**Table of density and volume per atom for crystals of space group P4/mmm**

This table gives density and volume per atom for 11 crystals of space group P4/mmm. Calculations done in VASP at the revPBE level. The mean atomic mass column comes from the formula, not from the calculations.

| crystal | mean atomic mass (u) | density (g/cm³) | volume per atom (Å³) |
|---|---|---|---|
| BAs | 42.9 | 5.4 | 13.18 |
| FePt | 125.5 | 14.6 | 14.24 |
| ZrB | 51.0 | 4.8 | 17.50 |
| B | 10.8 | 2.0 | 8.80 |
| TiO | 31.9 | 3.1 | 17.22 |
| Zr3TiN4 | 47.2 | 6.7 | 11.74 |
| NbRh | 97.9 | 10.2 | 16.01 |
| TiPd | 77.1 | 8.1 | 15.88 |
| TaSbSe | 127.2 | 8.4 | 25.10 |
| Al2Cu | 39.2 | 3.9 | 16.67 |
| Ge | 72.6 | 4.9 | 24.69 |

FePt has the highest density in the table, 14.6 g/cm³. B has the lowest, 2.0 g/cm³. Where the mean atomic mass is higher, the density is mostly higher as well. Compare ZrB and BAs. ZrB has the higher mean atomic mass, 51.0 u against 42.9 u. But its density is lower, 4.8 g/cm³ against 5.4 g/cm³. Density of ZrB is lower than that of BAs. This is despite its heavier atoms. The reason is the volume per atom: 17.50 Å³ for ZrB, 13.18 Å³ for BAs. Density is mean atomic mass divided by that volume. A further exception is Ge versus Zr3TiN4. Ge has mean atomic mass 72.6 u and density 4.9 g/cm³. Zr3TiN4 has mean atomic mass 47.2 u and density 6.7 g/cm³. The higher mean atomic mass goes with the lower density here too. Ge is the less dense one. Its atoms are heavier than those of Zr3TiN4. But its volume per atom is 24.69 Å³, against 11.74 Å³. Since density is mass over volume per atom, the extra room decides it. Close in mean atomic mass, not in density. FePt: 125.5 u and 14.6 g/cm³. TaSbSe: 127.2 u and 8.4 g/cm³.